## Table of mean nearest-neighbour distance, band gap and density for crystals of space group I4_1/amd that contain gallium

For 6 crystals of space group I4_1/amd that contain gallium, the mean nearest-neighbour distance, band gap and density listed here were obtained from calculations with PBE, carried out in VASP.

```
crystal  mean nearest-neighbour distance (Å)  band gap (eV)  density (g/cm³)
SrGa2                                   2.86           0.00              4.9
GaAuTe2                                 2.91           0.00              8.7
YGaN2                                   2.06           1.66              6.1
GaAlN2                                  2.05           1.87              5.7
LiGaO2                                  1.99           3.03              5.0
TaGaO4                                  1.86           3.64              7.7
```

Crystals with a larger mean nearest-neighbour distance tend, on the whole, to have a smaller band gap. Band gaps from PBE tend to be smaller than experimental values.